This section records the change in volume per atom, density of states near the Fermi level and distance to the site's neighbours calculated for 10 point defects in crystals that contain carbon. All values came from PBEsol calculations carried out in VASP 6.6.1.

```
crystal     crystal structure                                                            defect  change in volume (%)  DOS within 0.4 eV of the Fermi level (states/eV per atom)  mean distance to neighbours (Å)
Ti2Ta2NbC5                R3m                                                              5% P                  2.34                                                       0.31                             2.39
Nb4CN3                   Cmmm                                                           8.33% B                  0.92                                                       0.39                             2.22
Si3C                     P3m1                                                           16.7% N                  0.81                                                       0.23                             1.96
Hf4C3N                  Pm-3m                                                           6.25% Y                  1.42                                                       0.19                             2.37
Ta3CN2                   Imm2                                                            25% Si                  4.33                                                       0.41                             2.38
HfTa2C3                I4/mmm                                                            20% Zr                  0.26                                                       0.29                             2.27
ZrNb3C4                  R-3m                                         O-doped, cell of 32 atoms                  0.10                                                       0.30                             2.33
HfTiC2                 P4/mmm                                         B-doped, cell of 32 atoms                  0.64                                                       0.18                             2.28
VCrSiC                    R3m                                                          14.3% Ta                  1.89                                                       0.80                             2.18
HfC                    I4/mmm  O-doped, +1% biaxial strain in the (001) plane, cell of 32 atoms                 −0.10                                                       0.17                             2.36
```

The highest density of states near the Fermi level in the table was that of VCrSiC with 14.3% Ta (0.80 states/eV per atom), and the lowest was that of O-doped HfC (0.17 states/eV per atom). The table showed a tendency for the change in volume per atom to be larger in crystals where the density of states near the Fermi level was higher. Compared with Hf4C3N with 6.25% Y, O-doped ZrNb3C4 had a higher density of states near the Fermi level, 0.30 states/eV per atom against 0.19 states/eV per atom, and yet a smaller change in volume per atom, 0.10 % against 1.42 %, contrary to the tendency. Splitting the table gave a mean density of states near the Fermi level of 0.21 states/eV per atom for the 4 crystals that contain hafnium and of 0.41 states/eV per atom for the others.